For each of 12 crystals of space group P6_3/mmc that contain oxygen, the effective hole mass, maximum zone-centre phonon frequency without LO shift and minimum optical phonon frequency were calculated with PBEsol in VASP and entered in the table below.

| crystal | hole mass (mₑ) | max. phonon at Γ, no LO shift (cm⁻¹) | min. optical phonon at Γ (cm⁻¹) |
|---|---|---|---|
| CsInO2 | 0.832 | 464 | 45.84 |
| CsYO2 | 1.047 | 506 | −78.19 |
| Sc2SO2 | 0.876 | 605 | 100.36 |
| LiTaO2 | 0.649 | 680 | 53.45 |
| LuGaO3 | 1.066 | 701 | 73.53 |
| YGaO3 | 1.133 | 708 | 97.60 |
| AlAuO2 | 1.438 | 774 | 58.40 |
| LuAlO3 | 1.169 | 828 | 79.22 |
| LiScO2 | 1.121 | 922 | −121.44 |
| K3Mo2IO7 | 5.523 | 945 | 14.65 |
| K3Mo2BrO7 | 6.997 | 958 | 28.49 |
| RbMgBO3 | 1.389 | 1130 | 85.68 |

On the whole, the effective hole mass is larger where the maximum zone-centre phonon frequency without LO shift is higher. An exception is LiTaO2: its maximum zone-centre phonon frequency without LO shift is higher than that of CsYO2 (680 cm⁻¹ against 506 cm⁻¹), yet its effective hole mass is smaller (0.649 mₑ against 1.047 mₑ). Another exception is found for LiScO2 and AlAuO2. The maximum zone-centre phonon frequency without LO shift of LiScO2 (922 cm⁻¹) is higher than that of AlAuO2 (774 cm⁻¹), whereas the effective hole mass of LiScO2, at 1.121 mₑ, is smaller than the 1.438 mₑ obtained for AlAuO2. No crystal in the table exceeds K3Mo2BrO7 in effective hole mass (6.997 mₑ), and none falls below LiTaO2 (0.649 mₑ).

Any negative phonon frequency in the table is to be read as an imaginary frequency. It indicates that the structure is unstable in this form.